The following table contains calculated values of substitution energy, change in volume per atom, density of states near the Fermi level and distance to the site's neighbours for 10 copper-doped crystals. The calculations were carried out in the unnamed code with PBEsol.

| crystal | crystal structure | defect | substitution energy (eV) | change in volume (%) | DOS within 0.4 eV of the Fermi level (states/eV per atom) | mean distance to neighbours (Å) |
|---|---|---|---|---|---|---|
| Al6NiPt3 | P3m1 | Cu-doped, cell of 30 atoms | 1.85 | -0.554 | 0.21 | 2.6628 |
| LaGa2PtIr | Cmme | Cu-doped, cell of 30 atoms | 1.46 | -0.727 | 0.52 | 2.4470 |
| Ta2Si | I4/mcm | Cu-doped, cell of 24 atoms | 1.31 | -0.175 | 0.58 | 2.5881 |
| Pt2SiGe | Pmc2_1 | Cu-doped, cell of 32 atoms | 1.27 | -0.639 | 0.27 | 2.6651 |
| Al3Ni2 | P-3m1 | Cu-doped, cell of 45 atoms | 0.81 | 0.364 | 0.27 | 2.5595 |
| In3Au4Sn3 | P3m1 | Cu-doped, cell of 30 atoms | 0.55 | -1.289 | 0.36 | 2.7344 |
| NiTe | NiAs type | Cu-doped, +0.5% biaxial strain in the (0001) plane, cell of 32 atoms | 0.42 | 0.363 | 0.61 | 2.6646 |
| Al4Ag3 | I4/mmm | Cu-doped, cell of 35 atoms | 0.38 | -0.909 | 0.30 | 2.8361 |
| Ti | hcp | Cu-doped, cell of 36 atoms | 0.10 | -0.970 | 1.26 | 2.8260 |
| NbRu3 | P4/mmm | Cu-doped, −1.6% biaxial strain in the (001) plane, cell of 32 atoms | 0.08 | -0.287 | 1.01 | 2.7045 |

For Cu-doped Al6NiPt3, the substitution energy is highest in the table, at 1.85 eV. For Cu-doped NbRu3, it is lowest, at 0.08 eV. When the crystals are compared in pairs, the one with the larger distance to the site's neighbours usually has the lower substitution energy. Not all crystals follow the trend, as Cu-doped Al6NiPt3 and Cu-doped Al3Ni2 show. The distance to the site's neighbours is larger for Cu-doped Al6NiPt3 (2.6628 Å versus 2.5595 Å), but the substitution energy of Cu-doped Al6NiPt3, 1.85 eV, is higher than that of Cu-doped Al3Ni2, 0.81 eV. The table can be split into the 3 crystals that contain platinum and the rest. The mean substitution energy is 1.53 eV for the first group and 0.52 eV for the second. Clearly different values of substitution energy are obtained for Cu-doped Pt2SiGe (1.27 eV) and Cu-doped NiTe (0.42 eV), even though their distance to the site's neighbours is nearly the same (2.6651 Å and 2.6646 Å).

Neutral defects are assumed, and the defect energies are calculated for atoms exchanged with the pure elements.